Listed below are 6 crystals of space group I4/mmm that contain oxygen together with their volume per atom and density. These values were obtained from calculations with PET-OMat-S performed in UPET 0.3.1. Values of the mean atomic mass were taken from the chemical formula and did not come from the calculations.

```
crystal	volume per atom (Å³)	mean atomic mass (u)	density (g/cm³)
Sr4Sb2O	31.2	87.14	4.645
Ba2HfO4	17.1	73.88	7.175
Ba4ZrHfTi2O12	14.1	55.34	6.537
Re2MoO9	13.7	51.03	6.185
Sr3Ru2O7	13.4	48.08	5.947
Sr2MoO4	14.9	47.88	5.328
```

Among these crystals, Sr3Ru2O7 had the smallest volume per atom (13.4 Å³) and Sr4Sb2O the largest (31.2 Å³). The mean atomic mass and the volume per atom tended to rise together: where the mean atomic mass was higher, the volume per atom was usually larger as well. A comparison of Re2MoO9 and Sr2MoO4 gave a contrary result: Re2MoO9 had a higher mean atomic mass (51.03 u, against 47.88 u for Sr2MoO4), but its volume per atom was smaller (13.7 Å³, against 14.9 Å³).